We begin with a table of 19 films with (010) faces that contain sulfur, giving the mean nearest-neighbour distance and minimum direct gap of each as calculated with PBE in the program VASP 6.6.1.

| crystal | crystal structure | film | mean nearest-neighbour distance (Å) | minimum direct gap (eV) |
|---|---|---|---|---|
| Pb6SeS5(010) | C2/m | 19.2 Å | 2.8734 | 0.3 |
| Sb2Te2S(010) | C2/m | 6.2 Å | 2.6606 | 0.3 |
| AgBiS(010) | Pnma | 6.6 Å | 2.4737 | 0.7 |
| As2Te2S(010) | C2/m | 7.7 Å | 2.4645 | 0.8 |
| CuSbS2(010) | Pnma | 5.7 Å | 2.2987 | 0.8 |
| SbAsTe2S(010) | C2/m | 8.1 Å | 2.5102 | 1.2 |
| BeCd2Se2S(010) | Imm2 | 18.4 Å | 2.3517 | 1.2 |
| BaSeS(010) | Cc | 9.8 Å | 2.5508 | 1.3 |
| Sb4Te3S3(010) | C2/m | 8.2 Å | 2.5884 | 1.4 |
| ZnCdHgS3(010) | Cm | 8.1 Å | 2.3839 | 1.4 |
| Cd3TeSeS(010) | Cm | 8.8 Å | 2.5950 | 1.5 |
| BiSb3Te4S2(010) | Cm | 4.2 Å | 2.6551 | 1.6 |
| BiSI(010) | Pnma | 6.2 Å | 2.7271 | 1.6 |
| ZnCdHg2S4(010) | Cm | 4.1 Å | 2.3884 | 1.7 |
| K2TaAgS4(010) | Fddd | 10.1 Å | 2.5455 | 1.7 |
| Na2LaLuS4(010) | C2/m | 6.1 Å | 2.6988 | 1.9 |
| Mg3Zn3Se5S(010) | Cm | 18.5 Å | 2.4603 | 2.0 |
| BaSnS2(010) | P2_1/c | 6.2 Å | 2.7037 | 2.0 |
| La4S5O(010) | Cm | 6.4 Å | 2.6138 | 2.1 |

Setting the mean nearest-neighbour distance against the minimum direct gap, we find no consistent pattern in these crystals. The mean nearest-neighbour distance hardly distinguishes Sb2Te2S(010) (2.6606 Å) from BiSb3Te4S2(010) (2.6551 Å), yet their minimum direct gaps differ markedly, at 0.3 eV and 1.6 eV.